**Table of maximum shift of a host atom, outward shift of the neighbours and maximum atomic spin moment for point defects in crystals that contain aluminium**

The following table covers 14 point defects in crystals that contain aluminium. Their maximum shift of a host atom, outward shift of the neighbours and maximum atomic spin moment are not measured values but results of PBE calculations that I carried out with VASP.

```
crystal     crystal structure                                      defect  max. shift of a host atom (Å)  mean outward shift of neighbours (Å)  max. spin moment of an atom (μB)
Al3FeCo4                Im-3m                Fe vacancy, cell of 31 atoms                           0.03                                   0.0                             2.654
Al2CoRh                P4/mmm         Rh-on-Co antisite, cell of 32 atoms                           0.04                                   0.0                             0.370
GaAlP2                   P3m1                Ga vacancy, cell of 35 atoms                           0.10                                  -0.1                             0.173
ZnAl2Se4                  I-4                Zn vacancy, cell of 34 atoms                           0.10                                  -0.1                             0.221
AlInCdO4                 Imma                In vacancy, cell of 27 atoms                           0.19                                   0.1                             0.361
Al2O3                    R-3c                Al vacancy, cell of 39 atoms                           0.23                                   0.2                             0.369
YSc2Al2N5                C2/m                Sc vacancy, cell of 29 atoms                           0.23                                   0.1                             0.100
Mg2Al3GaO8               C2/m  Al vacancy (4-fold site), cell of 27 atoms                           0.26                                   0.2                             0.688
LaYAlGaO6                  R3                Ga vacancy, cell of 39 atoms                           0.32                                   0.1                             0.281
Al3GaO6                    R3  Al vacancy (site 3 of 3), cell of 39 atoms                           0.34                                   0.2                             0.362
AlGaO3                    R32                Ga vacancy, cell of 39 atoms                           0.37                                   0.1                             0.405
ScAlGa2O6                  R3                Sc vacancy, cell of 39 atoms                           0.37                                   0.1                             0.430
YAl3O6                   C2/m  Al vacancy (6-fold site), cell of 29 atoms                           0.42                                   0.2                             0.349
LiAl5S8                 F-43m  Al vacancy (6-fold site), cell of 27 atoms                           0.86                                   0.2                             0.291
```

Of the crystals in the table, the Al vacancy in LiAl5S8 has the largest maximum shift of a host atom (0.86 Å) and the Fe vacancy in Al3FeCo4 the smallest (0.03 Å). Where one crystal has a larger outward shift of the neighbours than another, its maximum shift of a host atom is in most cases larger too. The tendency does not hold for the Al vacancy in Al2O3 and the Ga vacancy in AlGaO3. The outward shift of the neighbours is 0.2 Å for the Al vacancy in Al2O3 and 0.1 Å for the Ga vacancy in AlGaO3, so it is larger for the Al vacancy in Al2O3, whereas the maximum shift of a host atom of the Al vacancy in Al2O3 (0.23 Å) is smaller than that of the Ga vacancy in AlGaO3 (0.37 Å). Another case I found runs against the trend as well. For the Al vacancy in Mg2Al3GaO8 the outward shift of the neighbours is 0.2 Å and for the Sc vacancy in ScAlGa2O6 it is 0.1 Å, so the Al vacancy in Mg2Al3GaO8 has the larger outward shift of the neighbours. Even so, the maximum shift of a host atom of the Al vacancy in Mg2Al3GaO8, 0.26 Å, is smaller than that of the Sc vacancy in ScAlGa2O6, 0.37 Å.